### Crystals of space group R3c that contain oxygen: band gaps

The band gaps given here for 11 crystals of space group R3c that contain oxygen are calculated values (mBJ, VASP). The calculations used crystal structures that had been relaxed with PBEsol. Values of the mean atomic mass were obtained from the formula, not from the calculations.

| crystal | mean atomic mass (u) | band gap (eV) |
|---|---|---|
| ScGaO3 | 33 | 5.947 |
| LiTaO3 | 47 | 5.072 |
| TiNiO3 | 31 | 2.698 |
| Ag3AsO3 | 64 | 2.801 |
| TiZnO3 | 32 | 3.510 |
| LuGaO3 | 59 | 5.394 |
| LiNbO3 | 30 | 4.192 |
| Ag3SbO3 | 70 | 2.629 |
| NaNbO3 | 33 | 3.487 |
| TiMnO3 | 30 | 1.372 |
| YScO3 | 36 | 5.801 |

Among the listed crystals, the band gap is largest for ScGaO3 (5.947 eV) and smallest for TiMnO3 (1.372 eV). In this set of crystals, the band gap does not follow the mean atomic mass in any clear way.